### Crystals of space group P-3m1: band gaps

This entry collects band gaps of 6 crystals of space group P-3m1. We calculated everything with HISS, using the unnamed code. Structures come from an earlier relaxation with r2SCAN. The mean atomic mass is not a calculated result. It follows directly from the formula.

| crystal | mean atomic mass (u) | band gap (eV) |
|---|---|---|
| Ba2Sr7 | 98.7 | 0.0 |
| Hf2GeN4 | 69.4 | 1.6 |
| Hf2SiN4 | 63.0 | 0.6 |
| Hf2CN4 | 60.7 | 4.1 |
| Ba2SrFe3O9 | 44.9 | 0.0 |
| Al3Cu2 | 41.6 | 0.0 |

There is no obvious pattern linking mean atomic mass to band gap among these crystals.